## Worked example on elemental crystals: volume per atom, shortest interatomic distance and bulk modulus

The values in the table were not taken from experiment but calculated with PBEsol in the unnamed plane-wave code: they gave the volume per atom, shortest interatomic distance and bulk modulus of 7 elemental crystals.

```
crystal,structure,volume per atom (Å³),shortest distance (Å),bulk modulus (GPa)
Ge,Ia-3,20.9,2.454,65
Rh,P6_3/mmc,13.5,2.674,295
Zr,P6/mmm,22.2,2.871,102
Li,R-3m,20.2,3.053,14
Sc,P6_222,23.7,3.119,53
Mg,R-3m,22.6,3.167,37
Bi,C2/m,32.4,3.224,53
```

The largest shortest interatomic distance in the table belonged to Bi, at 3.224 Å, while Ge had the smallest shortest interatomic distance, at 2.454 Å. The table showed a tendency for the shortest interatomic distance to be larger in crystals whose volume per atom was larger. This did not hold for Ge and Rh. Although the volume per atom was larger for Ge (20.9 Å³) than for Rh (13.5 Å³), the shortest interatomic distance of Ge (2.454 Å) was smaller than that of Rh (2.674 Å).